Elastic constant C11, elastic constant C13 and mean nearest-neighbour distance for crystals of space group P3m1

For each of 10 crystals of space group P3m1, the file records the elastic constant C11, elastic constant C13 and mean nearest-neighbour distance as calculated with GFN1-xTB using tblite 0.8.0.

| crystal | C11 (GPa) | C13 (GPa) | mean nearest-neighbour distance (Å) |
|---|---|---|---|
| In3TlAs4 | 71.9 | 32.82 | 2.6385 |
| Ge2Sn | 97.8 | 44.65 | 2.5483 |
| Ge3Sn4Pb | 80.8 | 44.97 | 2.6542 |
| HfSi3C4 | 314.1 | 76.31 | 1.9550 |
| Si5Ge4Sn3 | 103.7 | 38.87 | 2.4901 |
| ZrW3Se5S3 | 157.8 | 14.52 | 2.5013 |
| Al3As2P | 117.8 | 39.34 | 2.3939 |
| Ge7Sn | 98.8 | 44.67 | 2.5056 |
| AlGa3SbP3 | 103.5 | 36.32 | 2.4334 |
| Si2Ge | 142.6 | 45.32 | 2.4443 |

Sorting the table by elastic constant C11 shows that the mean nearest-neighbour distance is mostly smaller where the elastic constant C11 is higher, though not in every case. The trend does not hold for ZrW3Se5S3 and AlGa3SbP3. Although ZrW3Se5S3 has the higher elastic constant C11 of the two (157.8 GPa versus 103.5 GPa), its mean nearest-neighbour distance of 2.5013 Å is larger than that of AlGa3SbP3 (2.4334 Å). At 314.1 GPa, the elastic constant C11 of HfSi3C4 is the highest in the table, whereas that of In3TlAs4, at 71.9 GPa, is the lowest.